Here we look at 7 crystals of three elements. Their minimum direct gaps were calculated with LDA, using Quantum ESPRESSO, and are collected in the table. The atomic positions and cell shapes come from an earlier relaxation with PBEsol. Unlike the other columns, the mean atomic mass comes straight from the formula and not from the calculations.

```
crystal   structure  minimum direct gap (eV)  mean atomic mass (u)
HfSn3O8       P-4m2                     1.40                    55
LiNbO3       Pna2_1                     3.12                    30
SnSiO4       I4_1md                     2.36                    35
Mg3Zn5O8         Pm                     1.56                    33
BaNiO3       P6_3mc                     1.18                    49
TaNbSe5        Pmm2                     0.66                    96
ZrHfSe4      P2_1/m                     0.51                    98
```

Crystals with a higher mean atomic mass mostly have a smaller minimum direct gap. Check HfSn3O8 and BaNiO3 for yourself. HfSn3O8 has the higher mean atomic mass (55 u, against 49 u for BaNiO3), yet its minimum direct gap (1.40 eV) is larger than that of BaNiO3 (1.18 eV). The largest minimum direct gap in the table is that of LiNbO3, at 3.12 eV. At the other end stands ZrHfSe4, with 0.51 eV.